# Volume per atom and density of crystals that contain sulfur

For 14 crystals that contain sulfur, the volume per atom and density were calculated with PBE+D3(BJ) in the unnamed plane-wave code, and the results are collected in the table. The column for mean atomic mass is derived from the formula rather than from the calculations.

```
crystal	structure	volume per atom (Å³)	density (g/cm³)	mean atomic mass (u)
ZrTiS4	P-3m1	20.0	3.70	44.56
SiSeS	Ima2	25.6	3.01	46.37
ZrS2	fluorite	19.8	4.33	51.78
VSn3S8	Pmm2	20.5	4.49	55.30
MoSnS4	P-6m2	19.5	4.87	57.15
ZnIn2S4	P6_3mc	22.7	4.42	60.47
Ga8Se5S3	Pm	23.5	4.63	65.55
Ga2Cu2Se3S	P3m1	20.8	5.35	66.94
TiReW2S8	Pmm2	17.2	6.90	71.52
TaSn2SeS5	Cm	22.9	5.30	73.07
IrS2	CdI2 type	16.8	8.47	85.45
Pt2Mo2TeSe4S3	P3m1	19.6	7.93	93.48
NbW3Te3S5	Cm	20.3	8.09	98.96
Re2W2Se5S3	P3m1	18.5	9.19	102.59
```

As a rule, the crystals with the higher density are also those whose mean atomic mass is higher. ZrTiS4 and SiSeS go against this tendency. The density of ZrTiS4 is higher (3.70 g/cm³ against 3.01 g/cm³), while its mean atomic mass is lower: 44.56 u against 46.37 u. SiSeS is less dense than ZrTiS4 even though its atoms are heavier. The reason is the volume per atom, which is 25.6 Å³ for SiSeS and 20.0 Å³ for ZrTiS4. Since density is mean atomic mass divided by this volume, the larger volume outweighs the heavier atoms. Of the crystals in the table, Re2W2Se5S3 has the highest density at 9.19 g/cm³, and SiSeS has the lowest, at 3.01 g/cm³.